# Calculated ionisation energy and electron affinity for films with (110) faces

Each row is one of 9 films with (110) faces. The columns give ionisation energy and electron affinity. Every value was calculated with LDA, using GPAW with local orbitals. The geometries are PBEsol-relaxed.

```
crystal        crystal structure                     film  ionisation energy (eV)  electron affinity (eV)
Ga2SbAs(110)                   –   8 Å, Sb at the surface                    4.47                     4.0
GaAs(110)                      –   8 Å, As at the surface                    5.12                     4.1
Ga2AsP(110)                    –    8 Å, P at the surface                    5.37                     4.3
CdS(110)             zinc blende                    6.2 Å                    6.12                     4.4
Hg5Te2S3(110)                  –  10 Å, Te at the surface                    4.74                     4.6
Hg5Se2S3(110)                  –  10 Å, Se at the surface                    5.41                     5.1
Ga2AsN(110)                    –    8 Å, N at the surface                    5.29                     5.2
HgS(110)                       –   10 Å, S at the surface                    5.71                     5.3
CdO(110)             zinc blende                   10.7 Å                    6.17                     5.7
```

Sorting by electron affinity roughly sorts by ionisation energy too. The crystals with a larger electron affinity mostly show a higher ionisation energy. Compare Ga2AsN(110) with CdS(110). The electron affinity of Ga2AsN(110) is larger, at 5.2 eV against 4.4 eV. The ionisation energy of Ga2AsN(110) is lower, at 5.29 eV against 6.12 eV. This breaks the trend. Another departure involves Hg5Te2S3(110) and Ga2AsP(110). With 4.6 eV, Hg5Te2S3(110) exceeds the 4.3 eV of Ga2AsP(110) in electron affinity. The ionisation energy of Hg5Te2S3(110) still does not follow. At 4.74 eV, it is lower than the 5.37 eV of Ga2AsP(110). A mean ionisation energy of 5.06 eV holds for the 4 crystals that contain gallium. The remaining ones average 5.63 eV.